The values below are refractive indices at 589 nm with excitons of 15 crystals that contain lanthanum, computed with HSE06+BSE as implemented in VASP. Before these calculations, all structures had been relaxed with HSE06. The mean atomic mass requires no calculation beyond the formula itself.

| crystal | refractive index at 589 nm, with excitons | mean atomic mass (u) |
|---|---|---|
| LaGaO3 (cubic perovskite) | 2.247 | 51.33 |
| LaScO3 (R-3c) | 2.200 | 46.37 |
| LaLu3Al4O12 (Im-3m) | 2.163 | 48.19 |
| LaLuAl2O6 (P4/mmm) | 2.152 | 46.38 |
| LaAlO3 (cubic perovskite) | 2.156 | 42.78 |
| LaYGa2O6 (R32) | 2.164 | 46.33 |
| La2ScAlO6 (C2/m) | 2.134 | 44.58 |
| LaLuS3 (Pnma) | 2.728 | 82.01 |
| LaAuO2 (Pnnm) | 2.529 | 91.97 |
| La3LuAl4O12 (Im-3m) | 2.152 | 44.58 |
| LaLuGa2O6 (R32) | 2.167 | 54.93 |
| La2MgSiO6 (R-3) | 2.133 | 42.62 |
| LaGaO3 (R-3c) | 2.180 | 51.33 |
| LaLuAl2O6 (P-3m1) | 2.006 | 46.38 |
| LaYSi2O7 (C2/c) | 1.817 | 36.00 |

Where the refractive index at 589 nm with excitons is higher, the mean atomic mass is usually higher too. Compare LaAlO3 and LaLuAl2O6 (P-3m1): the refractive index at 589 nm with excitons is 2.156 for LaAlO3 and 2.006 for LaLuAl2O6 (P-3m1), yet the mean atomic mass of LaAlO3, 42.78 u, is lower than that of LaLuAl2O6 (P-3m1), 46.38 u. Of all entries, LaLuS3 has the highest refractive index at 589 nm with excitons, 2.728, and LaYSi2O7 the lowest, 1.817.